For 6 films that contain lithium, the ionisation energy, electron affinity and minimum direct gap given below were calculated with LDA using Quantum ESPRESSO 7.5. A relaxation with PBE preceded these calculations and fixed the structures.

| crystal | crystal structure | film | ionisation energy (eV) | electron affinity (eV) | minimum direct gap (eV) |
|---|---|---|---|---|---|
| LiBC5(010) | – | 12 Å, C at the surface | 5.46 | 5.2 | 1.1 |
| LiNbO3(11-20) | R3c | 10.4 Å | 6.99 | 3.9 | 3.1 |
| LiBeAs(100) | P4/nmm | 7.5 Å | 4.35 | 3.1 | 1.5 |
| Li4SeS(11-20) | R-3m | 8.3 Å | 5.47 | 2.3 | 3.1 |
| LiCl(10-10) | wurtzite | 13.6 Å | 7.68 | 2.2 | 5.5 |
| Li2CO3(001) | C2/c | 8.7 Å | 6.34 | 1.3 | 5.2 |

Comparing any two crystals, the one with the larger minimum direct gap usually has the higher ionisation energy too. LiBeAs(100) and LiBC5(010) go against this tendency: LiBeAs(100) has the larger minimum direct gap (1.5 eV against 1.1 eV), yet its ionisation energy, 4.35 eV, is lower than that of LiBC5(010), 5.46 eV. LiCl(10-10) has the highest ionisation energy in the table, 7.68 eV, and LiBeAs(100) the lowest, 4.35 eV.